The following data cover 7 point defects in crystals that contain silicon. For each, the table gives the maximum gap near the Fermi level and maximum shift of a host atom, calculated with PBEsol in VASP 6.6.1.

```
crystal     crystal structure                                                                  defect  max. gap near the Fermi level (eV)  max. shift of a host atom (Å)
SiPbO3       cubic perovskite                                             O vacancy, cell of 39 atoms                               0.809                            0.1
Al2SiO5                  Pnnm                               O vacancy (site 1 of 4), cell of 31 atoms                               4.055                            0.2
Mg2SiSnN4                 I-4                                     Si-on-Sn antisite, cell of 32 atoms                               2.249                            0.3
Mg2SiGeO6                  R3                               O vacancy (site 1 of 2), cell of 39 atoms                               3.376                            0.4
SiGeN2O                    Cm  Ge vacancy, −2.25% biaxial strain in the (100) plane, cell of 29 atoms                               2.549                            0.4
Si3SnO8                    C2                               O vacancy (site 4 of 4), cell of 23 atoms                               3.810                            0.5
CdCu2SiSe4                I-4                                       Se interstitial, cell of 33 atoms                               0.333                            1.0
```

Sorting the table by the maximum gap near the Fermi level leaves the maximum shift of a host atom without any clear pattern.